Summary of lattice parameter c and degree of spin polarisation near the Fermi level for crystals of space group P-6

For 6 crystals of space group P-6 we calculated the lattice parameter c and degree of spin polarisation near the Fermi level with PBE in the unnamed plane-wave code. The values are set out in the following table.

```
crystal     c (Å)  degree of spin polarisation (%)
Mn3Ni3GeP2   3.48                             63.4
Mn3Ni3AsP2   3.49                             42.5
Mn3Ni3SbP2   3.53                             37.5
Mn3Cu3SbP2   3.61                             16.5
Mn3Ni3BiP2   3.65                             10.5
Mn3Pt3SbP2   3.82                              6.2
```

If the table is sorted by ascending degree of spin polarisation near the Fermi level, it is sorted by descending lattice parameter c, and this holds for every entry.